## Results for crystals of space group P4/mmm: volume per atom, density and formation energy

The following values are calculated, not measured: volume per atom, density and formation energy for 14 crystals of space group P4/mmm, obtained with r2SCAN in VASP 6.6.1. Unlike the other columns, the mean atomic mass is taken from the formula rather than from any calculation.

| crystal | volume per atom (Å³) | mean atomic mass (u) | density (g/cm³) | formation energy (eV/atom) |
|---|---|---|---|---|
| Sr2ScNbO6 | 13.366 | 40.9 | 5.1 | -3.39 |
| KLaNb2O6 | 13.108 | 46.0 | 5.8 | -3.05 |
| CaSn2PbO6 | 13.303 | 58.1 | 7.2 | -1.97 |
| BaSrHfSnO6 | 13.966 | 61.8 | 7.3 | -3.12 |
| BaZr2PbO6 | 14.649 | 62.3 | 7.1 | -3.18 |
| BaHf2SnO6 | 14.126 | 70.9 | 8.3 | -3.19 |
| ZrTaB2 | 13.223 | 73.4 | 9.2 | -0.58 |
| ZrHfRu4Si4 | 15.420 | 78.6 | 8.5 | -0.81 |
| CuPbS2 | 20.488 | 83.7 | 6.8 | -0.17 |
| Pd4SiGe | 15.932 | 87.7 | 9.1 | -0.54 |
| Ta3Ge5 | 16.770 | 113.2 | 11.2 | 0.32 |
| LuYIn6 | 24.218 | 119.1 | 8.2 | -0.48 |
| Sn2Pb2TeSe2S | 29.132 | 121.2 | 6.9 | -0.46 |
| GaPt6As | 15.328 | 164.4 | 17.8 | -0.21 |

Crystals with a larger volume per atom tend to have a higher mean atomic mass as well, although the trend is not strict. Compare CuPbS2 with GaPt6As. The volume per atom is 20.488 Å³ for CuPbS2 and 15.328 Å³ for GaPt6As, so it is larger for CuPbS2, yet the mean atomic mass of CuPbS2, 83.7 u, is lower than the 164.4 u of GaPt6As.

A comparison of BaSrHfSnO6 with ZrTaB2 also runs against the trend. With 13.966 Å³ against 13.223 Å³, BaSrHfSnO6 has the larger volume per atom, but its mean atomic mass of 61.8 u is lower than that of ZrTaB2, which is 73.4 u. KLaNb2O6 shows the smallest volume per atom (13.108 Å³), and Sn2Pb2TeSe2S the largest (29.132 Å³).